## Table of effective hole mass and minimum direct gap for crystals that contain tellurium

I ran r2SCAN+D3(BJ) calculations in VASP 6.6.1 for 18 crystals that contain tellurium, and the table gives the effective hole mass and minimum direct gap that came out of them.

| crystal | structure | hole mass (mₑ) | minimum direct gap (eV) |
|---|---|---|---|
| TeCl | C2/m | 1.778 | 1.15 |
| W2TeS3 | Pmc2_1 | 0.830 | 1.46 |
| Bi2As4Te8Se | Cm | 0.209 | 0.50 |
| InBi2SbTe6 | Cm | 0.355 | 0.75 |
| W4TeSe4S3 | Cm | 0.844 | 1.30 |
| W2TeSe2S | Cm | 0.899 | 1.36 |
| AlTe | C2/m | 0.541 | 1.97 |
| Ga3InTe4 | P3m1 | 0.218 | 0.85 |
| W4Te3Se5 | Cm | 0.983 | 1.19 |
| Bi3SbTe5S | Cm | 0.140 | 0.48 |
| Te2C | Pnma | 0.617 | 1.16 |
| PTeI | P3m1 | 0.424 | 0.99 |
| Na2Te | antifluorite | 0.727 | 2.77 |
| ScSbTe2Se | P2_1/m | 0.489 | 1.13 |
| TeI2 | rutile | 0.851 | 1.03 |
| Mg2Sc2Te2S3 | P-3m1 | 3.477 | 2.11 |
| Bi2Sb2Te5Se | C2/m | 0.139 | 0.30 |
| BiSbTe2S | R3m | 0.334 | 0.35 |

A larger effective hole mass usually goes with a larger minimum direct gap here. The tendency does not hold for TeCl and AlTe. The effective hole mass of TeCl is 1.778 mₑ and that of AlTe is 0.541 mₑ, but the minimum direct gap of TeCl, 1.15 eV, is smaller than the 1.97 eV of AlTe. The largest effective hole mass in the table belongs to Mg2Sc2Te2S3, at 3.477 mₑ, and the smallest to Bi2Sb2Te5Se, at 0.139 mₑ.